The table below lists the formation energy, elastic constant C12 and lattice parameter a of 12 crystals of space group I4/mmm that contain nitrogen, all calculated with PET-OMat-S in UPET.

```
crystal   formation energy (eV/atom)  C12 (GPa)  a (Å)
TaNb4N5                      -0.9637        328  3.118
Zr2Ta3N5                     -1.2575        293  3.174
TiNb2N3                      -1.2094        273  3.099
Nb3V2N5                      -0.9464        272  3.060
Zr2TaN3                      -1.5084        268  3.206
Ti2VCN2                      -1.3189        191  2.972
ZrCr2N3                      -0.8458        103  3.102
YSc4N5                       -1.8888         76  3.265
Sc2GaN3                      -1.2799         50  3.166
Ca2PbN2                      -0.4324         46  3.580
Y2AlN3                       -1.3473         44  3.385
Li2SiN2                      -0.4297         16  3.738
```

- A larger lattice parameter a generally goes with a lower elastic constant C12 here, although individual crystals may not follow it.
- TaNb4N5 and Ti2VCN2 do not fit the pattern. The lattice parameter a of TaNb4N5, 3.118 Å, is larger than that of Ti2VCN2, 2.972 Å, but its elastic constant C12 is higher: 328 GPa versus 191 GPa.
- Li2SiN2 has the lowest elastic constant C12 in the set, 16 GPa, while that of TaNb4N5 is the highest, at 328 GPa.